Calculated elastic constant C11, density of states near the Fermi level and elastic constant C12 of crystals that contain indium

This table gives calculated elastic constant C11, density of states near the Fermi level and elastic constant C12 for 9 crystals that contain indium. The calculations used PBEsol and were run in VASP.

| crystal | C11 (GPa) | DOS within 0.2 eV of the Fermi level (states/eV per atom) | C12 (GPa) |
|---|---|---|---|
| Na2InSn (F-43m) | 25.6 | 0.592 | 30.05 |
| MgIn3 (Cu3Au type) | 55.7 | 0.390 | 41.02 |
| InAuSb2 (P3m1) | 46.5 | 0.530 | 46.02 |
| Lu2MgIn (Heusler) | 71.7 | 0.678 | 55.24 |
| InGe (CsCl type) | 52.0 | 0.491 | 64.69 |
| InAuGe (half-Heusler) | 69.4 | 0.362 | 74.68 |
| In2CuAg (P-3m1) | 83.0 | 0.425 | 75.43 |
| Li2InPt (F-43m) | 92.5 | 0.352 | 76.27 |
| TiInAu2 (Heusler) | 148.1 | 0.592 | 142.69 |

In most cases, a crystal with a higher elastic constant C12 than another also has the higher elastic constant C11 of the two. Against this tendency, the elastic constant C11 of InAuSb2 is lower than that of MgIn3, 46.5 GPa as opposed to 55.7 GPa, even though InAuSb2 has the higher elastic constant C12 of the two (46.02 GPa as opposed to 41.02 GPa). Among these crystals, TiInAu2 shows the highest elastic constant C12 (142.69 GPa), while Na2InSn shows the lowest (30.05 GPa).